# Calculated bulk modulus, heat capacity at 300 K and Debye temperature for crystals that contain antimony

Here we compare bulk modulus, heat capacity at 300 K and Debye temperature for 12 crystals that contain antimony. The values come from calculations with PBEsol, run in VASP 6.6.1.

| crystal | structure | bulk modulus (GPa) | isobaric heat capacity at 300 K (J/(K·mol of atoms)) | elastic Debye temperature (K) |
|---|---|---|---|---|
| Cu3SbTe4 | P-43m | 53 | 25 | 202.14 |
| AlIn3Sb4 | P-43m | 44 | 24 | 208.54 |
| KNa3Mg4Sb4 | I4mm | 28 | 25 | 226.59 |
| Mg3Sb2 | C2/m | 45 | 24 | 244.43 |
| La2SbAs | P4/mmm | 63 | 25 | 249.13 |
| Mg4AgPd3Sb4 | P-43m | 83 | 25 | 263.56 |
| La2SbP | P4/mmm | 65 | 24 | 266.50 |
| YPtSb | half-Heusler | 110 | 24 | 272.93 |
| PtSb2 | Pa-3 | 121 | 24 | 280.98 |
| Ba2Mg4SbAs3 | Cm | 46 | 24 | 296.31 |
| Ga4SbN3 | P-43m | 118 | 22 | 349.09 |
| Y4SbP3 | Pm-3m | 82 | 24 | 377.35 |

Debye temperature spans from 202.14 K for Cu3SbTe4 to 377.35 K for Y4SbP3. So Y4SbP3 has the highest Debye temperature and Cu3SbTe4 the lowest Debye temperature. There is a tendency here. Crystals with a higher bulk modulus mostly show a higher Debye temperature too. Take Mg4AgPd3Sb4 and Ba2Mg4SbAs3. Mg4AgPd3Sb4 has the higher bulk modulus, 83 GPa against 46 GPa. But its Debye temperature is lower, 263.56 K against 296.31 K. The same happens with PtSb2 and Y4SbP3. Here PtSb2 has a higher bulk modulus (121 GPa, compared with 82 GPa for Y4SbP3). Its Debye temperature, however, is lower. The values are 280.98 K for PtSb2 and 377.35 K for Y4SbP3. A similar bulk modulus does not mean a similar Debye temperature. Mg4AgPd3Sb4 and Y4SbP3 show this: 83 GPa and 82 GPa, but 263.56 K and 377.35 K.